### Table of transverse speed of sound, longitudinal speed of sound and bulk modulus for crystals of space group R3m that contain oxygen

For this exercise we computed the transverse speed of sound, longitudinal speed of sound and bulk modulus of 11 crystals of space group R3m that contain oxygen with SevenNet-l3i5, using SevenNet 0.13.0, and collected the results in the following table. The mean atomic mass in the table is not a result of the calculations, since it follows directly from the chemical formula.

```json
[
  {"crystal": "Mg3Al2O6", "transverse speed of sound (km/s)": 4.14, "longitudinal speed of sound (km/s)": 8.52, "mean atomic mass (u)": 20.3, "bulk modulus (GPa)": 155.3},
  {"crystal": "Zr2Hf3NO4", "transverse speed of sound (km/s)": 2.17, "longitudinal speed of sound (km/s)": 5.58, "mean atomic mass (u)": 79.6, "bulk modulus (GPa)": 267.6},
  {"crystal": "Zn3Cu2O5", "transverse speed of sound (km/s)": 1.68, "longitudinal speed of sound (km/s)": 5.17, "mean atomic mass (u)": 40.3, "bulk modulus (GPa)": 126.8},
  {"crystal": "TiNbPb2O6", "transverse speed of sound (km/s)": 2.58, "longitudinal speed of sound (km/s)": 4.84, "mean atomic mass (u)": 65.1, "bulk modulus (GPa)": 118.5},
  {"crystal": "BaSrTi2O6", "transverse speed of sound (km/s)": 2.72, "longitudinal speed of sound (km/s)": 5.46, "mean atomic mass (u)": 41.7, "bulk modulus (GPa)": 106.4},
  {"crystal": "CoPdSO", "transverse speed of sound (km/s)": 2.22, "longitudinal speed of sound (km/s)": 5.27, "mean atomic mass (u)": 53.4, "bulk modulus (GPa)": 141.6},
  {"crystal": "ZrHfPb2O6", "transverse speed of sound (km/s)": 2.46, "longitudinal speed of sound (km/s)": 4.67, "mean atomic mass (u)": 78.0, "bulk modulus (GPa)": 118.9},
  {"crystal": "MnGaInO4", "transverse speed of sound (km/s)": 2.64, "longitudinal speed of sound (km/s)": 5.75, "mean atomic mass (u)": 43.4, "bulk modulus (GPa)": 135.3},
  {"crystal": "RuBiO3", "transverse speed of sound (km/s)": 1.76, "longitudinal speed of sound (km/s)": 4.08, "mean atomic mass (u)": 71.6, "bulk modulus (GPa)": 108.9},
  {"crystal": "CdCuO2", "transverse speed of sound (km/s)": 1.55, "longitudinal speed of sound (km/s)": 4.52, "mean atomic mass (u)": 52.0, "bulk modulus (GPa)": 103.6},
  {"crystal": "Zn2In2CdO6", "transverse speed of sound (km/s)": 2.44, "longitudinal speed of sound (km/s)": 5.34, "mean atomic mass (u)": 51.7, "bulk modulus (GPa)": 125.8}
]
```

As a rule, though not without exceptions, the crystals whose bulk modulus is higher are also those whose longitudinal speed of sound is higher. Not every pair follows the trend. Compare Zn3Cu2O5 and BaSrTi2O6: the bulk modulus is 126.8 GPa for Zn3Cu2O5 and 106.4 GPa for BaSrTi2O6, while the longitudinal speed of sound is 5.17 km/s and 5.46 km/s, so here the longitudinal speed of sound is lower for the crystal whose bulk modulus is higher. As for the bulk modulus, the two ends of the range are marked by Zr2Hf3NO4 with 267.6 GPa and by CdCuO2 with 103.6 GPa.